**Calculated band gap, formation energy and mean nearest-neighbour distance of crystals of space group I-42m that contain oxygen**

Here the calculated band gap, formation energy and mean nearest-neighbour distance are shown for 8 crystals of space group I-42m that contain oxygen. The values come from PBE calculations carried out in VASP. Unlike the other columns, the mean atomic mass needs no calculation, since it is fixed by the formula alone.

\begin{tabular}{lrrrr}
\hline
crystal & band gap (eV) & mean atomic mass (u) & formation energy (eV/atom) & mean nearest-neighbour distance (Å) \\
\hline
Zr2InAgO6 & 1.03 & 50 & -2.273 & 2.1736 \\
SrCaRu2O6 & 0.00 & 43 & -1.799 & 2.0974 \\
Zr3HfO8 & 4.13 & 48 & -3.445 & 2.0722 \\
Ti2InAgO6 & 1.00 & 41 & -2.081 & 2.0531 \\
InAg2AsO4 & 1.46 & 59 & -0.755 & 2.0128 \\
YAl2BiO6 & 2.70 & 45 & -2.664 & 2.0071 \\
CaLi2GeO4 & 3.97 & 24 & -2.254 & 1.9204 \\
CoCu2SiO4 & 0.00 & 35 & -1.227 & 1.8111 \\
\hline
\end{tabular}

Across most of the table, the crystals with a higher formation energy are the ones with a smaller band gap. SrCaRu2O6 and InAg2AsO4 are one counterexample. The formation energy of InAg2AsO4 (-0.755 eV/atom) is higher than that of SrCaRu2O6 (-1.799 eV/atom), but the band gap of InAg2AsO4 (1.46 eV) is larger than that of SrCaRu2O6 (0.00 eV). For Zr2InAgO6 the formation energy is -2.273 eV/atom, and for CaLi2GeO4 it is -2.254 eV/atom, which is almost the same. The band gap, on the other hand, is 1.03 eV for Zr2InAgO6 and 3.97 eV for CaLi2GeO4.